**Results for crystals of four elements: band gaps**

The table lists the band gaps of 7 crystals of four elements, which we calculate with LDA in ABINIT. The crystal structures come from an earlier relaxation with PBE. The column of mean atomic masses needs no calculation, since the formula fixes it.

| crystal | mean atomic mass (u) | band gap (eV) |
|---|---|---|
| TaNb2VN4 (R3m) | 59 | 0.000 |
| TaPb2BiO6 (Fm-3m) | 90 | 0.669 |
| Ti3Pt3SiGe2 (I-4m2) | 100 | 0.846 |
| Ba2ZrTiO6 (Fm-3m) | 51 | 2.232 |
| RbLiTa2O6 (Amm2) | 55 | 2.432 |
| Li2TaNbO6 (R-3) | 38 | 2.739 |
| Li2TaSbO6 (R-3) | 41 | 2.797 |

In most cases, a higher mean atomic mass goes with a smaller band gap. Ti3Pt3SiGe2 and TaNb2VN4 go against this tendency. The mean atomic mass of Ti3Pt3SiGe2 is higher (100 u against 59 u), yet its band gap is larger (0.846 eV against 0.000 eV). Of all entries, Li2TaSbO6 shows the largest band gap (2.797 eV) and TaNb2VN4 the smallest band gap (0.000 eV). For the remaining crystals the mean band gap is 0.937 eV, while for the 3 that contain lithium it is 2.656 eV.